Listed: density of states near the Fermi level, surface energy and work function of 12 films that contain carbon, computed with PBE in CP2K.

```
crystal	crystal structure	film	DOS within 0.2 eV of the Fermi level (states/eV per atom)	surface energy (J/m²)	work function (eV)
HfTiC2(11-20)	R-3m	9.6 Å	0.333	3.57	3.468
TiTaC2(110)	P4/mmm	11.0 Å	0.313	1.62	3.691
ZrTaCN(11-20)	R3m	4.8 Å	0.471	2.98	3.713
TiNbAlC(11-20)	P6_3mc	4.6 Å	0.686	2.52	3.719
Ti2C(001)	Fd-3m	4.3 Å	0.621	1.87	3.792
ZrTa3C4(010)	P2_1/m	8.0 Å	0.372	3.34	3.811
Ti3CN2(10-10)	P-3m1	10.5 Å	0.404	2.98	3.867
TaNbC2(11-20)	R-3m	9.5 Å	0.372	3.17	4.040
Ta2VC3(001)	Immm	14.0 Å	0.586	3.57	4.082
TaSiC2(11-20)	P3m1	8.0 Å	0.248	1.86	4.083
HfC(001)	rock salt	20.7 Å	0.113	1.90	4.224
MoSiC2(11-20)	R3m	9.3 Å	0.459	1.80	4.607
```

The highest density of states near the Fermi level is found for TiNbAlC(11-20) (0.686 states/eV per atom), the lowest for HfC(001) (0.113 states/eV per atom). The density of states near the Fermi level and the surface energy vary independently of each other in this set, as far as can be seen.